**Data set: defect formation energy and density of states near the Fermi level of point defects in crystals that contain silicon**

Each row holds one of 9 point defects in crystals that contain silicon, with its defect formation energy and density of states near the Fermi level as calculated by PBE in VASP.

| crystal | crystal structure | defect | defect formation energy (eV) | DOS within 0.4 eV of the Fermi level (states/eV per atom) |
|---|---|---|---|---|
| Si4Ge3Sn | P3m1 | Si vacancy (next to 1 Ge and 3 Sn), cell of 31 atoms | 0.9 | 0.172 |
| TaSi2 | P6_422 | H interstitial, cell of 28 atoms | 1.0 | 0.297 |
| MoSiC2 | P6_3mc | Cu interstitial, cell of 33 atoms | 1.3 | 0.428 |
| Co2Ni3PtSi6 | Pm | Ni vacancy (site 2 of 3), cell of 23 atoms | 1.8 | 0.318 |
| Si3Ge4Sn | P3m1 | Si vacancy (next to 4 Si), cell of 31 atoms | 2.3 | 0.179 |
| Si8GeC7 | Pm | C vacancy (site 1 of 7), cell of 31 atoms | 2.6 | 0.098 |
| TaSi4C5 | P3m1 | Si interstitial, cell of 41 atoms | 2.8 | 0.199 |
| Co2PtSi6 | Immm | Co vacancy, cell of 35 atoms | 2.8 | 0.254 |
| TiSi | Pnma | Si interstitial, cell of 33 atoms | 5.4 | 0.473 |

The defect formation energy and the density of states near the Fermi level show no clear relation in this table. The table's highest defect formation energy belongs to the Si interstitial in TiSi (5.4 eV), its lowest to the Si vacancy in Si4Ge3Sn (0.9 eV). The data set treats every defect as neutral and takes the pure elements as the source and sink of exchanged atoms.